We calculated the mean nearest-neighbour distance, transverse speed of sound, longitudinal speed of sound and estimated Vickers hardness of 12 crystals of space group Cm. The method was PET-OMat-S, and the program was UPET.

| crystal | mean nearest-neighbour distance (Å) | transverse speed of sound (km/s) | longitudinal speed of sound (km/s) | estimated Vickers hardness (GPa) |
|---|---|---|---|---|
| InB5P6 | 2.01 | 4.90 | 8.137 | 12.90 |
| Si7Ge3C2 | 2.11 | 4.30 | 7.226 | 9.79 |
| Si8Ge3Sn | 2.40 | 3.77 | 6.328 | 7.47 |
| Al3As2P | 2.42 | 3.59 | 6.290 | 6.25 |
| Si4SnC | 2.13 | 3.44 | 6.112 | 6.09 |
| Al4In2P5N | 2.27 | 3.26 | 6.073 | 5.45 |
| Ga8SbP7 | 2.39 | 3.19 | 5.441 | 6.51 |
| SiGe3 | 2.43 | 3.27 | 5.331 | 7.19 |
| Ga4In2As3N3 | 2.16 | 2.68 | 4.882 | 6.24 |
| AlGa5As6 | 2.49 | 2.85 | 4.840 | 5.89 |
| Al2Ga3Sb4P | 2.57 | 2.57 | 4.427 | 4.61 |
| AlGa3InSb4As | 2.64 | 2.27 | 3.967 | 3.97 |

Sorting by longitudinal speed of sound roughly sorts the crystals by transverse speed of sound as well. Where the longitudinal speed of sound is higher, the transverse speed of sound is usually higher. An example against the trend is Al4In2P5N. Its longitudinal speed of sound of 6.073 km/s exceeds the 5.331 km/s of SiGe3. Its transverse speed of sound of 3.26 km/s is nonetheless lower than that of SiGe3, which is 3.27 km/s.

The transverse speed of sound of InB5P6 is the highest in this set, at 4.90 km/s. At the other end, AlGa3InSb4As has a transverse speed of sound of 2.27 km/s. The 5 crystals that contain gallium have a mean transverse speed of sound of 2.71 km/s. For the others, the mean is 3.79 km/s.